## A table of minimum direct gap, maximum zone-centre phonon frequency without LO shift, minimum optical phonon frequency and mean nearest-neighbour distance for crystals of space group R-3m

Here, 12 crystals of space group R-3m are listed with their minimum direct gap, maximum zone-centre phonon frequency without LO shift, minimum optical phonon frequency and mean nearest-neighbour distance. Each value was computed with PBEsol in Quantum ESPRESSO 7.5.

```
crystal   minimum direct gap (eV)  max. phonon at Γ, no LO shift (cm⁻¹)  min. optical phonon at Γ (cm⁻¹)  mean nearest-neighbour distance (Å)
MgGeO2                        1.4                                 485.5                             −101                                2.192
Rb2Sn2O3                      1.0                                 676.1                               33                                2.338
Ba2NF                         0.9                                 388.9                               42                                2.781
CsLaTe2                       1.9                                 140.5                               51                                3.357
Ca2PBr                        1.7                                 265.6                               77                                2.889
AlAuS2                        2.0                                 472.6                               87                                2.314
YGaN2                         1.9                                 586.4                               91                                2.249
YSc2InN4                      1.5                                 611.0                               96                                2.281
Li5NCl2                       2.1                                 656.4                              104                                2.178
KScO2                         4.1                                 523.1                              127                                2.276
NaYS2                         3.0                                 271.9                              128                                2.766
LiCoO2                        0.9                                 588.6                              243                                1.952
```

- Among these crystals, the mean nearest-neighbour distance is largest for CsLaTe2, with 3.357 Å. It is smallest for LiCoO2, with 1.952 Å.
- When the mean nearest-neighbour distance is larger, the maximum zone-centre phonon frequency without LO shift is usually lower.
- One exception can be seen when Rb2Sn2O3 is compared with MgGeO2. Rb2Sn2O3 has the larger mean nearest-neighbour distance, 2.338 Å against 2.192 Å. But its maximum zone-centre phonon frequency without LO shift is higher, 676.1 cm⁻¹ against 485.5 cm⁻¹.

The phonon frequencies are collected in the table. A frequency below zero in the table is really an imaginary frequency. It tells us that this form of the structure is not stable.